### Results for crystals of three elements: minimum direct gaps

For 11 crystals of three elements, the minimum direct gaps were calculated with HSE06 in VASP 6.6.1. The results are given below. The calculations use geometries relaxed earlier with r2SCAN. The column for mean atomic mass is derived from the formula of each crystal and involves no calculation.

```
crystal              minimum direct gap (eV)  mean atomic mass (u)
SrIn2As2 (P6_3/mmc)                     0.17                  93.4
CdPbO3 (R-3c)                           0.45                  73.5
Si5Ge6Pb (Cm)                           0.53                  65.3
Sr2AuSb (Heusler)                       0.96                 123.5
Sc5GaN6 (P4/mmm)                        1.10                  31.5
GaInP2 (P3m1)                           1.45                  61.6
CaCd2P2 (P-3m1)                         1.64                  65.4
HfTi3O8 (Pmmm)                          3.31                  37.5
BaCN2 (R-3m)                            5.09                  44.3
MgCN2 (R-3m)                            5.93                  16.1
AlBN2 (Pmn2_1)                          6.02                  16.5
```

AlBN2 shows the largest minimum direct gap in the table (6.02 eV). The smallest minimum direct gap belongs to SrIn2As2 (0.17 eV). Ranked by mean atomic mass, the crystals largely fall in the reverse order in minimum direct gap, but the match is not exact. One exception is Sr2AuSb compared with CdPbO3. Its mean atomic mass of 123.5 u exceeds the 73.5 u of CdPbO3, while its minimum direct gap of 0.96 eV is larger than the 0.45 eV of CdPbO3. The tendency also fails for CaCd2P2 relative to Sc5GaN6. The mean atomic mass of CaCd2P2 is higher (65.4 u compared with 31.5 u), whereas its minimum direct gap is larger, with 1.64 eV compared with 1.10 eV.